## Calculated values for crystals that contain aluminium, product of resistivity and mean free path and density

The following table gives calculated product of resistivity and mean free path and density for 10 crystals that contain aluminium. The calculations used PBEsol and were carried out in VASP 6.6.1.

| crystal | structure | resistivity × mean free path (×10⁻¹⁶ Ω m²) | density (g/cm³) |
|---|---|---|---|
| Al2Cu | P-3m1 | 10.1 | 4.5 |
| AlFeCo2 | Heusler | 12.3 | 7.5 |
| AlIr | CsCl type | 23.3 | 13.6 |
| Al3NiCuRu | Amm2 | 10.8 | 6.5 |
| LiY2Al | Heusler | 24.9 | 3.7 |
| Al3Ni | Cu3Au type | 7.0 | 4.2 |
| TiAl2Co | R3m | 11.3 | 4.6 |
| AlCu5 | P-62m | 8.1 | 8.1 |
| TiAl3Ni2 | P-3m1 | 11.6 | 5.1 |
| LaAlSi | P-6m2 | 69.1 | 4.8 |

The product of resistivity and mean free path and the density of these crystals do not follow each other in any clear way.